**Films that contain selenium and their band gap and electron affinity**

This table covers 6 films that contain selenium. It gives their band gap and electron affinity, calculated with PBEsol+D3(BJ). The program was SIESTA.

```
crystal           crystal structure                    film  band gap (eV)  electron affinity (eV)
La3Ga3Se2O7(100)                  –  8 Å, Se at the surface           0.94                     4.9
ZnCdSe2(11-20)                  R3m                   8.3 Å           1.81                     4.0
Cd2TeSe(100)                 Pmn2_1                   8.9 Å           1.76                     3.9
ZnSe(110)               zinc blende                   8.0 Å           2.13                     3.7
Zn3SeS2(010)                   Imm2                  11.6 Å           2.22                     3.6
Li2Se(111)             antifluorite                   6.9 Å           3.51                     0.9
```

There is a negative tendency. Where the band gap is larger, the electron affinity is mostly smaller. Compare ZnCdSe2(11-20) and Cd2TeSe(100). The band gap of ZnCdSe2(11-20) is larger: 1.81 eV against 1.76 eV. But its electron affinity is larger: 4.0 eV against 3.9 eV. The electron affinity is largest for La3Ga3Se2O7(100), 4.9 eV, and smallest for Li2Se(111), 0.9 eV.